Listed here are maximum atomic spin moments for 10 crystals that contain iron. They were obtained from calculations with CP2K at the PBE level. Structures were taken from a prior relaxation with PBEsol. Mean atomic masses follow from the formula of each crystal and are not results of the calculations.

| crystal | mean atomic mass (u) | max. spin moment of an atom (μB) |
|---|---|---|
| MnFePd9Pt (P3m1) | 105.30 | 4.32 |
| Fe3Pt (Cu3Au type) | 90.65 | 2.75 |
| Fe12SnPbBi2 (P-6m2) | 88.38 | 2.55 |
| Ti4FeCuIr2 (R-3m) | 86.91 | 1.47 |
| BaFe2Se4 (P6_322) | 80.70 | 3.12 |
| MnFe4W (P6_3mc) | 77.03 | 3.09 |
| MnFeNi5Pt (Imma) | 74.92 | 3.63 |
| FeSe (NiAs type) | 67.41 | 2.15 |
| Ba2FeCuO6 (Fm-3m) | 49.00 | 0.00 |
| Fe2SbO5 (I4_1/amd) | 39.18 | 3.91 |

Sorting the crystals by mean atomic mass gives no systematic ordering of the maximum atomic spin moment. The maximum atomic spin moment ranges from 0.00 μB for Ba2FeCuO6 to 4.32 μB for MnFePd9Pt.